## Exercise: band gaps for a set of crystals of four elements

Consider the following 9 crystals of four elements. Their band gaps were calculated using VASP 6.6.1 at the PBE0-1/3 level, and the results are given in the table. Before these calculations were made, each structure was relaxed using HSE06. The mean atomic mass is not a result of the calculations. It follows directly from the chemical formula.

```
crystal,structure,band gap (eV),mean atomic mass (u)
MgAg2SnTe4,I-4,2.30,108.6
MgAg2SnTe4,Aem2,1.99,108.6
MgAg2SnTe4,Ama2,1.96,108.6
MgAg2SnTe4,I-42m,2.03,108.6
Cd4SiGeO8,P2/m,3.93,48.5
ZrAl2PbO6,R32,4.60,44.8
BaZrAl2O6,R32,6.13,37.9
SrZrAl2O6,R32,6.60,32.9
CaZrAl2O6,R32,6.85,28.1
```

As a general tendency, where the band gap is larger, the mean atomic mass is lower. At one end of the range of band gaps stands CaZrAl2O6, with 6.85 eV. At the other end is MgAg2SnTe4 (Ama2), with 1.96 eV. Where only one element changes, moving down its group, the band gap decreases each time: CaZrAl2O6 6.85 eV, SrZrAl2O6 6.60 eV, BaZrAl2O6 6.13 eV.